The table lists the distance to the site's neighbours, substitution energy and change in volume per atom of 12 selenium-doped crystals, calculated with r2SCAN+D3(BJ)-ATM in the unnamed code.

```
crystal    crystal structure                      defect  mean distance to neighbours (Å)  substitution energy (eV)  change in volume (%)
TiO2                    Pnma  Se-doped, cell of 24 atoms                             2.46                      4.96                   8.1
SiO2                P4_2/mnm  Se-doped, cell of 24 atoms                             1.96                      9.73                   5.9
BaRuO3              P6_3/mmc  Se-doped, cell of 30 atoms                             2.36                      4.31                   5.2
LiTaO3                   R3c  Se-doped, cell of 40 atoms                             2.43                      5.86                   4.9
Ba2LaTaO6                R-3  Se-doped, cell of 30 atoms                             2.69                      3.51                   4.5
KNbO3                   P4mm  Se-doped, cell of 40 atoms                             2.41                      5.52                   4.4
La2O3                  P-3m1  Se-doped, cell of 45 atoms                             2.79                      4.93                   4.2
NbS2               CdI2 type  Se-doped, cell of 27 atoms                             2.60                      0.45                   0.9
InSbS                   C2/m  Se-doped, cell of 36 atoms                             2.68                      0.17                   0.5
Bi2Te3                  R-3m  Se-doped, cell of 35 atoms                             3.16                     -0.27                  -0.8
Pt3Te4                  R-3m  Se-doped, cell of 28 atoms                             2.58                      0.10                  -0.8
GeBiTe3                P-31m  Se-doped, cell of 30 atoms                             2.37                     -0.28                  -0.8
```

A mean change in volume per atom of 5.3 % holds for the 7 crystals that contain oxygen, and a mean of -0.2 % for all others. Where the change in volume per atom is larger, the substitution energy is usually higher too. Against this tendency, Se-doped BaRuO3 combines a larger change in volume per atom than Se-doped KNbO3 (5.2 % against 4.4 %) with a substitution energy that is lower (4.31 eV against 5.52 eV). All defects are neutral. Their energies are given for atoms exchanged with the pure elements.